Crystals that contain phosphorus: minimum direct gaps

Calculations with PBEsol in GPAW with local orbitals give the minimum direct gaps of the 10 crystals that contain phosphorus shown in the table. The mean atomic mass follows directly from the composition and is not a result of the calculations.

<table>
<tr><th>crystal</th><th>structure</th><th>minimum direct gap (eV)</th><th>mean atomic mass (u)</th></tr>
<tr><td>BP</td><td>zinc blende</td><td>3.44</td><td>20.89</td></tr>
<tr><td>B2SbP</td><td>P-4m2</td><td>0.71</td><td>43.59</td></tr>
<tr><td>RuP2</td><td>Pnnm</td><td>0.96</td><td>54.34</td></tr>
<tr><td>Al3Sb2P</td><td>Imm2</td><td>0.82</td><td>59.24</td></tr>
<tr><td>ZnSnP2</td><td>I-42d</td><td>0.85</td><td>61.51</td></tr>
<tr><td>AlInAsP</td><td>Pmm2</td><td>1.05</td><td>61.92</td></tr>
<tr><td>NaPTeSe</td><td>P3m1</td><td>0.22</td><td>65.13</td></tr>
<tr><td>Al2In2As3P</td><td>Pmm2</td><td>0.85</td><td>67.42</td></tr>
<tr><td>In4AsP3</td><td>P-43m</td><td>0.34</td><td>78.39</td></tr>
<tr><td>Au5PS4Cl2</td><td>Cm</td><td>1.42</td><td>101.25</td></tr>
</table>

BP has the largest minimum direct gap in the table, at 3.44 eV, and NaPTeSe the smallest, at 0.22 eV. Across the table, minimum direct gap does not follow mean atomic mass in any evident way.